## A table of calculated band gap and effective electron mass for crystals that contain sulfur

The table lists the band gap and effective electron mass of 15 crystals that contain sulfur, calculated with TPSS in VASP 6.6.1. The geometries were taken from an earlier relaxation with PBEsol. The mean atomic mass in the table was obtained directly from the formula and not from the calculations.

| crystal | band gap (eV) | mean atomic mass (u) | electron mass (mₑ) |
|---|---|---|---|
| Cd10Te8SeS (Pm) | 0.6 | 112.8 | 0.086 |
| ZnPbSeS (P3m1) | 0.9 | 95.9 | 0.383 |
| Cd3SeS2 (Cm) | 1.1 | 80.1 | 0.121 |
| Mg5ZnHg2Te4S4 (P1) | 0.7 | 76.7 | 0.166 |
| Zn10TeSe8S (Cm) | 1.2 | 72.3 | 0.115 |
| Mg3Hg2SeS4 (R3m) | 0.4 | 68.1 | 0.120 |
| GeSeS (Pc) | 1.9 | 61.2 | 0.639 |
| CdZnS2 (P3m1) | 1.6 | 60.5 | 0.165 |
| Y3BiS2O4 (Amm2) | 2.4 | 60.4 | 1.030 |
| Ge3SnS4 (Cm) | 0.3 | 58.1 | 0.193 |
| Zn3CdS4 (P3m1) | 1.8 | 54.6 | 0.176 |
| PbS2O5 (P2_1/c) | 3.8 | 43.9 | 1.631 |
| K5PS4Cl2 (Amm2) | 3.1 | 35.5 | 1.396 |
| NaLiS2 (P3m1) | 1.3 | 23.5 | 0.478 |
| NaLiS2 (P-6m2) | 1.4 | 23.5 | 0.579 |

Crystals with a larger band gap mostly showed a larger effective electron mass as well. The comparison of Zn10TeSe8S with Ge3SnS4 ran counter to this: a band gap of 1.2 eV against 0.3 eV came with an effective electron mass of 0.115 mₑ against 0.193 mₑ, so the effective electron mass of Zn10TeSe8S was smaller. A second deviation was observed for CdZnS2, whose band gap of 1.6 eV exceeded the 0.9 eV of ZnPbSeS, and whose effective electron mass of 0.165 mₑ was nonetheless smaller than that of ZnPbSeS (0.383 mₑ). A mean effective electron mass of 0.137 mₑ was found for the 4 crystals that contain cadmium, and one of 0.612 mₑ for the rest. The calculations placed PbS2O5 at the top of the range in effective electron mass, with 1.631 mₑ, and Cd10Te8SeS at the bottom, with 0.086 mₑ.